Results for crystals with the Heusler structure: Young's modulus and lattice parameter a

This memo covers 9 crystals with the Heusler structure. For each one the table gives Young's modulus and lattice parameter a, as calculated with PBEsol in VASP 6.6.1.

```
crystal  Young's modulus (GPa)  a (Å)
TiRu2Sn                 299.07   6.22
TiAlNi2                 190.07   5.83
YCu2Sn                  103.42   6.54
Lu2MgAl                  97.61   7.11
Lu2MgGa                  86.38   7.05
Lu2MgIn                  75.47   7.26
Ca2AgSb                  68.95   7.44
Ca2LiGa                  55.15   7.40
Cs2HgTe                  17.75   8.80
```

The highest Young's modulus in the table belongs to TiRu2Sn, at 299.07 GPa, and the lowest to Cs2HgTe, at 17.75 GPa. In most cases a higher Young's modulus goes along with a smaller lattice parameter a. TiRu2Sn goes against this: its Young's modulus is higher than that of TiAlNi2 (299.07 GPa against 190.07 GPa), yet its lattice parameter a is larger (6.22 Å against 5.83 Å). Going down the group in the series Lu2MgAl 97.61 GPa, Lu2MgGa 86.38 GPa, Lu2MgIn 75.47 GPa, the Young's modulus falls at every step.